For 7 crystals of two elements, I calculated densities of states near the Fermi level with rSCAN in GPAW, and the table collects them. The crystal structures had been relaxed with PBEsol before these calculations. Unlike the other columns, the mean atomic mass follows from the formula alone.

```json
[
  {"crystal": "HgTe", "structure": "rock salt", "DOS within 0.2 eV of the Fermi level (states/eV per atom)": 0.529, "mean atomic mass (u)": 164.09},
  {"crystal": "LaTe", "structure": "rock salt", "DOS within 0.2 eV of the Fermi level (states/eV per atom)": 0.641, "mean atomic mass (u)": 133.25},
  {"crystal": "Al3Pt2", "structure": "P-3m1", "DOS within 0.2 eV of the Fermi level (states/eV per atom)": 0.163, "mean atomic mass (u)": 94.22},
  {"crystal": "In2O", "structure": "Pn-3m", "DOS within 0.2 eV of the Fermi level (states/eV per atom)": 0.416, "mean atomic mass (u)": 81.88},
  {"crystal": "NiSi", "structure": "P2_13", "DOS within 0.2 eV of the Fermi level (states/eV per atom)": 0.309, "mean atomic mass (u)": 43.39},
  {"crystal": "Al7Ni", "structure": "P-6m2", "DOS within 0.2 eV of the Fermi level (states/eV per atom)": 0.360, "mean atomic mass (u)": 30.95},
  {"crystal": "AlB2", "structure": "P6/mmm", "DOS within 0.2 eV of the Fermi level (states/eV per atom)": 0.117, "mean atomic mass (u)": 16.20}
]
```

In general, a higher mean atomic mass comes with a higher density of states near the Fermi level in this table. Against the tendency, Al3Pt2 and Al7Ni stand the other way round in density of states near the Fermi level: Al3Pt2 has the higher mean atomic mass (94.22 u vs. 30.95 u), but a density of states near the Fermi level of 0.163 states/eV per atom, which is lower than 0.360 states/eV per atom. Of all entries, LaTe shows the highest density of states near the Fermi level, 0.641 states/eV per atom, and AlB2 the lowest, 0.117 states/eV per atom. For the 3 entries that contain aluminium, the mean density of states near the Fermi level comes to 0.213 states/eV per atom. The remaining crystals average 0.474 states/eV per atom.